Computed volume per atom, formation energy and net spin moment per atom of crystals that contain chromium

Recorded below are the volume per atom, formation energy and net spin moment per atom of 11 crystals that contain chromium. Every value was calculated with PBE using VASP 6.6.1.

```
crystal,volume per atom (Å³),formation energy (eV/atom),net moment per atom (μB)
VCrO4 (I4_1md),9.92,-2.17,0.50
CaZnCr4S8 (F-43m),19.56,-0.87,0.86
Nb3CrN4 (R-3m),10.31,-0.85,0.29
TiCrP4 (Pnnm),13.87,-0.49,0.00
Sc5Cr2C7 (Cmmm),11.77,-0.43,0.00
CrRuWB2 (Pnnm),10.40,-0.37,0.09
K6NaCrAs4 (Pmn2_1),32.00,-0.33,0.08
TaCrC2 (R-3m),10.09,-0.24,0.45
HfCr6Ge6 (P6/mmm),14.03,-0.16,0.00
Cr4Ga2Pd4Si5 (I4/mmm),14.74,-0.15,0.64
TaCrP2 (P3m1),18.03,0.03,0.35
```

The net spin moment per atom and the formation energy show no evident connection here.